Crystals that contain yttrium: shear modulus and transverse speed of sound

For 11 crystals that contain yttrium the calculated shear modulus and transverse speed of sound are given below. The calculations used MACE-MPA-0 and were run in MACE 0.3.16.

```
crystal          structure  shear modulus (GPa)  transverse speed of sound (km/s)
YScIn2N4              R-3m                   76                               3.4
YSc2Sb3               Immm                   38                               2.6
Lu3Y3Ta2O14             C2                   82                               3.2
YScInN3               P2/m                  100                               4.0
YMn6Si3Ge2Sn         P-6m2                   78                               3.4
Y2Si2O7             P2_1/m                   58                               3.8
YPtBi         half-Heusler                   35                               1.8
YNi4Cu                Cmmm                   68                               3.0
Y2Sc2O              P4/mmm                   47                               3.3
YZnAlPd              F-43m                    8                               1.1
LuYO3                   Cm                   56                               2.7
```

Broadly, a higher transverse speed of sound comes with a higher shear modulus in this table, although the pattern is not strict. For Y2Si2O7 and Lu3Y3Ta2O14 the order is different: Y2Si2O7 has the higher transverse speed of sound (3.8 km/s versus 3.2 km/s), while its shear modulus (58 GPa) is lower than that of Lu3Y3Ta2O14 (82 GPa). YScInN3 has the highest transverse speed of sound here, at 4.0 km/s, and YZnAlPd the lowest, at 1.1 km/s. Some of these crystals exist only on paper, and calculations of this kind cannot show whether all of them can be made.